## Results for tantalum vacancies in crystals that contain carbon: outward shift of the neighbours and maximum shift of a host atom

We ran PET-MAD-S 1.6 calculations in UPET 0.3.1 for 12 tantalum vacancies in crystals that contain carbon, and the table gives their outward shift of the neighbours and maximum shift of a host atom.

```
crystal     crystal structure                                      defect  mean outward shift of neighbours (Å)  max. shift of a host atom (Å)
HfTaC2                   R-3m                Ta vacancy, cell of 27 atoms                                 0.078                          0.084
Ta3NbSi4C8               P3m1  Ta vacancy (site 1 of 3), cell of 47 atoms                                 0.106                          0.174
ZrTa2C3                 P-3m1                Ta vacancy, cell of 23 atoms                                 0.052                          0.131
Ta2VC3                  P-3m1                Ta vacancy, cell of 23 atoms                                 0.011                          0.123
TiTa3Nb2C3                 Cm  Ta vacancy (site 3 of 3), cell of 26 atoms                                 0.084                          0.091
Hf2Ta3C5                 Immm  Ta vacancy (site 2 of 2), cell of 29 atoms                                 0.040                          0.081
Ta4C3                     R3m  Ta vacancy (site 4 of 4), cell of 27 atoms                                 0.049                          0.076
TaSiC2                   P3m1                Ta vacancy, cell of 35 atoms                                 0.125                          0.437
TaMoC2                  P-6m2                Ta vacancy, cell of 35 atoms                                 0.126                          0.149
TaC                      P3m1  Ta vacancy (site 1 of 5), cell of 29 atoms                                 0.327                          0.735
TaNbC                    P3m1                Ta vacancy, cell of 26 atoms                                 0.077                          0.077
ZrTaCN                   P3m1                Ta vacancy, cell of 35 atoms                                 0.115                          0.161
```

There is a tendency for the maximum shift of a host atom to be larger in crystals whose outward shift of the neighbours is larger. The Ta vacancy in TaNbC and the Ta vacancy in Ta2VC3 go against this. The outward shift of the neighbours is 0.077 Å for the Ta vacancy in TaNbC and 0.011 Å for the Ta vacancy in Ta2VC3, while the maximum shift of a host atom is 0.077 Å for the Ta vacancy in TaNbC and 0.123 Å for the Ta vacancy in Ta2VC3, so the Ta vacancy in TaNbC has the smaller maximum shift of a host atom despite its larger outward shift of the neighbours. Compare the Ta vacancy in TaSiC2 and the Ta vacancy in TaMoC2. Their outward shifts of the neighbours are nearly equal (0.125 Å against 0.126 Å), yet the maximum shift of a host atom of the Ta vacancy in TaSiC2 is 0.437 Å and that of the Ta vacancy in TaMoC2 is 0.149 Å. For the maximum shift of a host atom, the two ends of the table are the Ta vacancy in Ta4C3 at 0.076 Å and the Ta vacancy in TaC at 0.735 Å.